## Crystals that contain manganese: density of states near the Fermi level, degree of spin polarisation near the Fermi level and net spin moment per atom

This table holds calculated density of states near the Fermi level, degree of spin polarisation near the Fermi level and net spin moment per atom for 16 crystals that contain manganese. The method was revPBE, and the program was GPAW 26.7.0. Geometry relaxation was done separately, using PBEsol. The mean atomic mass was not computed in these runs. It is set by the composition.

| crystal | DOS within 0.2 eV of the Fermi level (states/eV per atom) | degree of spin polarisation (%) | mean atomic mass (u) | net moment per atom (μB) |
|---|---|---|---|---|
| La2MnAlO6 (C2/m) | 0.134 | 100.00 | 45.6 | 0.4 |
| MnFeSb2O6 (R3) | 0.326 | 100.00 | 45.0 | 0.1 |
| MnCrO4 (Cmmm) | 0.313 | 72.90 | 28.5 | 0.2 |
| MnNiAsBr (P3m1) | 0.486 | 60.74 | 67.1 | 0.8 |
| SrCaMn2O5 (Pmmm) | 0.117 | 40.91 | 35.3 | 0.8 |
| MnFeNi3Pd3 (Pmm2) | 0.690 | 38.84 | 75.8 | 1.2 |
| MnRuAs (P-62m) | 0.453 | 37.25 | 77.0 | 1.3 |
| BaSrMn2O5 (Pmmm) | 0.134 | 35.89 | 46.1 | 0.8 |
| MnNi2Sn (Heusler) | 0.645 | 27.28 | 72.8 | 1.0 |
| MnFeNi3Pt3 (Pmm2) | 0.667 | 24.64 | 109.0 | 1.2 |
| VMnBi2Br2 (Pm) | 0.596 | 16.65 | 113.9 | 1.1 |
| Mn3Sn (P6_3/mmc) | 0.878 | 13.13 | 70.9 | 1.2 |
| MnPt (P4/mmm) | 0.523 | 12.22 | 125.0 | 2.1 |
| MnNi3 (Cu3Au type) | 1.035 | 10.46 | 57.8 | 1.1 |
| MnFe3N (Pm-3m) | 1.128 | 9.44 | 47.3 | 2.0 |
| MnMo3P4 (P-6m2) | 0.488 | 4.41 | 58.3 | 0.1 |

MnNiAsBr and MnMo3P4 have nearly the same density of states near the Fermi level, 0.486 states/eV per atom and 0.488 states/eV per atom. Their degree of spin polarisation near the Fermi level differs clearly: 60.74 % against 4.41 %. A higher density of states near the Fermi level usually goes with a lower degree of spin polarisation near the Fermi level in this table. The trend fails for MnFeNi3Pd3 against MnMo3P4. Density of states near the Fermi level: 0.690 states/eV per atom and 0.488 states/eV per atom. Degree of spin polarisation near the Fermi level: 38.84 % and 4.41 %. The degree of spin polarisation near the Fermi level of MnFeNi3Pd3 is higher despite the higher density of states near the Fermi level. The same break in the trend appears for MnNiAsBr and BaSrMn2O5. The density of states near the Fermi level of MnNiAsBr (0.486 states/eV per atom) is higher than that of BaSrMn2O5 (0.134 states/eV per atom). Even so, the degree of spin polarisation near the Fermi level of MnNiAsBr (60.74 %) is higher than that of BaSrMn2O5 (35.89 %). The 5 crystals that contain oxygen have a mean degree of spin polarisation near the Fermi level of 69.94 %. The rest average 23.19 %.